## Computed defect formation energy, density of states near the Fermi level, maximum shift of a host atom and outward shift of the neighbours across point defects in crystals that contain ruthenium

Here are 11 point defects in crystals that contain ruthenium with their defect formation energy, density of states near the Fermi level, maximum shift of a host atom and outward shift of the neighbours, all calculated with r2SCAN in the unnamed plane-wave code.

\begin{tabular}{lrrrrrr}
\hline
crystal & crystal structure & defect & defect formation energy (eV) & DOS within 0.4 eV of the Fermi level (states/eV per atom) & max. shift of a host atom (Å) & mean outward shift of neighbours (Å) \\
\hline
ZrNiRuSi2 & I-4m2 & Ru vacancy, cell of 24 atoms & 1.4 & 0.43 & 0.196 & -0.20 \\
LaRu4P12 & Im-3 & Ru-on-P antisite, cell of 34 atoms & 3.1 & 0.26 & 0.170 & 0.03 \\
Al8CoCuRu2 & P4/mmm & Cu-on-Al antisite, cell of 24 atoms & 0.7 & 0.32 & 0.135 & -0.04 \\
RuB2 & Pmmn & B-on-Ru antisite, cell of 24 atoms & 4.9 & 0.22 & 0.123 & -0.07 \\
ThRu2B2 & Fddd & Th vacancy, cell of 29 atoms & 4.3 & 0.34 & 0.122 & 0.03 \\
Al3Ru2 & I4/mmm & Al vacancy (next to 6 Al and 8 Ru), cell of 44 atoms & 3.3 & 0.35 & 0.083 & -0.01 \\
Nb3Ru & P4/mmm & Nb vacancy (next to 4 Nb and 4 Ru), cell of 31 atoms & 3.4 & 0.72 & 0.061 & -0.01 \\
Al2NiRu & P4/mmm & Ni vacancy, cell of 31 atoms & 1.4 & 0.34 & 0.052 & 0.01 \\
PtRu2 & Immm & Ru-on-Pt antisite, cell of 27 atoms & 0.2 & 0.88 & 0.045 & -0.04 \\
Ti5Ru4W & P4/mmm & W vacancy, cell of 39 atoms & 1.9 & 0.45 & 0.043 & -0.02 \\
CoRuMo2 & P4/mmm & Ru-on-Co antisite, cell of 32 atoms & -0.3 & 0.87 & 0.039 & 0.03 \\
\hline
\end{tabular}

The density of states near the Fermi level and the maximum shift of a host atom mostly run against each other. A higher density of states near the Fermi level usually comes with a smaller maximum shift of a host atom. Compare the Ru vacancy in ZrNiRuSi2 with the B-on-Ru antisite in RuB2. The density of states near the Fermi level is 0.43 states/eV per atom for the Ru vacancy in ZrNiRuSi2 and 0.22 states/eV per atom for the B-on-Ru antisite in RuB2. The maximum shift of a host atom is 0.196 Å and 0.123 Å. So the Ru vacancy in ZrNiRuSi2 has the higher density of states near the Fermi level and yet the larger maximum shift of a host atom. The B-on-Ru antisite in RuB2 has the lowest density of states near the Fermi level, 0.22 states/eV per atom, and the Ru-on-Pt antisite in PtRu2 the highest, 0.88 states/eV per atom.

The defect energies are for neutral defects, with atoms exchanged with the pure elements.